### Crystals that contain antimony: shear modulus, formation energy, elastic constant C11 and longitudinal speed of sound

I ran 20 crystals that contain antimony through VASP 6.6.1 at the LDA level. The table gives their shear modulus, formation energy, elastic constant C11 and longitudinal speed of sound. These calculations do not show whether all of these crystals can be made. Some exist only on paper.

| crystal | shear modulus (GPa) | formation energy (eV/atom) | C11 (GPa) | longitudinal speed of sound (km/s) |
|---|---|---|---|---|
| B3SbAsP (P3m1) | 117 | 0.08 | 301.9 | 7.6 |
| B6Sb5P (P3m1) | 93 | 0.32 | 248.4 | 6.4 |
| B6Sb5As (P3m1) | 92 | 0.35 | 247.2 | 6.2 |
| AlBSbN (R3m) | 60 | −0.33 | 226.1 | 6.3 |
| GaB2SbAs2 (P3m1) | 74 | 0.17 | 202.8 | 5.9 |
| Al5SbAs2P2 (I-4m2) | 40 | −0.42 | 138.4 | 6.1 |
| Al3SbP2 (P3m1) | 39 | −0.37 | 133.5 | 6.3 |
| Ga3SbAsP (P3m1) | 41 | −0.23 | 129.3 | 4.9 |
| NaSbF4 (R-3m) | 28 | −2.63 | 126.7 | 4.7 |
| AlGaSbAs (P3m1) | 36 | −0.24 | 117.9 | 4.8 |
| Al2SbAs (P-4m2) | 34 | −0.27 | 117.4 | 5.2 |
| Al2SbAs (P3m1) | 33 | −0.26 | 111.1 | 5.1 |
| Al3Sb2As (I-4m2) | 32 | −0.22 | 111.1 | 5.0 |
| Ga4Sb2AsP (I-4) | 41 | −0.22 | 106.5 | 4.7 |
| In5SbAs2P2 (I-4m2) | 28 | −0.16 | 103.9 | 4.2 |
| Al4Sb2AsP (I-4) | 36 | −0.31 | 100.9 | 5.5 |
| In2SbP (P-4m2) | 25 | −0.10 | 94.8 | 4.1 |
| AlGaIn2Sb4 (P-4m2) | 26 | −0.09 | 90.7 | 4.0 |
| In2SbAs (P-4m2) | 23 | −0.12 | 86.1 | 3.8 |
| In4Sb2AsP (I-4) | 25 | −0.13 | 77.5 | 4.0 |

B3SbAsP has the highest longitudinal speed of sound, at 7.6 km/s. In2SbAs has the lowest, at 3.8 km/s. Crystals with a higher longitudinal speed of sound mostly have a higher elastic constant C11 as well. It's a tendency, not a rule. The trend breaks for Al4Sb2AsP and NaSbF4. Their longitudinal speeds of sound are 5.5 km/s and 4.7 km/s, their elastic constants C11 100.9 GPa and 126.7 GPa. So Al4Sb2AsP has the higher longitudinal speed of sound but a lower elastic constant C11. The series Al4Sb2AsP 5.5 km/s, Ga4Sb2AsP 4.7 km/s, In4Sb2AsP 4.0 km/s changes just one element, down a group. The longitudinal speed of sound drops each time.